**Table of density of states near the Fermi level and work function for films that contain silver**

The table lists the calculated density of states near the Fermi level and work function of 10 films that contain silver, obtained with PBE in GPAW. Structures had previously been relaxed with PBEsol.

| crystal | crystal structure | film | DOS within 0.2 eV of the Fermi level (states/eV per atom) | work function (eV) |
|---|---|---|---|---|
| VNiAg(001) | – | 8 Å, Ag at the surface | 0.9 | 4.376 |
| Ag2Pd(100) | C2/m | 12.7 Å | 0.3 | 4.429 |
| Li2CdAg(110) | – | 9 Å, Ag at the surface | 0.5 | 3.766 |
| Li2AgSn2(001) | I4_1/amd | 5.0 Å | 0.6 | 3.275 |
| Nb2Ag(001) | – | 10 Å, Ag at the surface | 1.0 | 4.422 |
| CoCuAg2(110) | P4mm | 3.8 Å | 0.6 | 4.548 |
| Ag2F(11-20) | CdI2 type | 4.4 Å | 0.2 | 4.368 |
| CuAg2Sn(010) | P2_1/m | 6.8 Å | 0.4 | 4.417 |
| LaMgAg2(110) | Heusler | 10.1 Å | 0.8 | 2.739 |
| AgSe(110) | zinc blende | 12.4 Å | 0.9 | 5.812 |

Here density of states near the Fermi level gives no clear indication of work function.